We take 17 crystals of four elements and compare their effective hole mass and minimum direct gap, calculated with RPBE using SIESTA 5.4.2. The crystal structures were relaxed beforehand with PBE, a different method from the one used here. Unlike the other columns, the mean atomic mass is fixed by the formula rather than calculated.

| crystal | structure | hole mass (mₑ) | mean atomic mass (u) | minimum direct gap (eV) |
|---|---|---|---|---|
| NaLiNb2O6 | R3 | 3.0 | 31.17 | 3.20 |
| ZrHfGe2O8 | Pm | 3.0 | 45.25 | 3.94 |
| BaSr2P2O8 | R-3m | 2.2 | 38.65 | 5.64 |
| La2YTaO7 | Cmmm | 2.1 | 59.97 | 3.39 |
| Li2TiWO6 | R3 | 1.9 | 34.16 | 2.95 |
| Ba2ScNbO6 | Amm2 | 1.7 | 50.85 | 1.88 |
| La2ScTaO7 | Cmmm | 1.5 | 55.97 | 2.83 |
| Ba2ZrTiO6 | P4/mmm | 1.3 | 50.97 | 2.30 |
| ScPb2BiO6 | Imm2 | 1.0 | 76.43 | 1.42 |
| ScNbPb2O6 | Amm2 | 0.7 | 64.83 | 2.88 |
| ScNbSn2O6 | Amm2 | 0.6 | 47.13 | 2.43 |
| Ga2B2PN3 | Cm | 0.5 | 29.26 | 1.18 |
| Al2GaIn3N6 | P3m1 | 0.4 | 46.02 | 0.53 |
| Mg2Zn2HgTe5 | R3m | 0.3 | 101.80 | 0.89 |
| Al2In2AsP3 | R3m | 0.2 | 56.43 | 1.49 |
| Al2Ga4As3P3 | P3m1 | 0.2 | 54.21 | 0.98 |
| BeCdHgTe3 | P3m1 | 0.2 | 117.47 | 0.67 |

Crystals with a larger minimum direct gap tend to have a larger effective hole mass as well, though not in every case. ScNbPb2O6 breaks this: its minimum direct gap is larger than that of Ba2ScNbO6, 2.88 eV against 1.88 eV, yet its effective hole mass is smaller, 0.7 mₑ against 1.7 mₑ. The 11 crystals that contain oxygen have a mean effective hole mass of 1.7 mₑ. For the others it is 0.3 mₑ.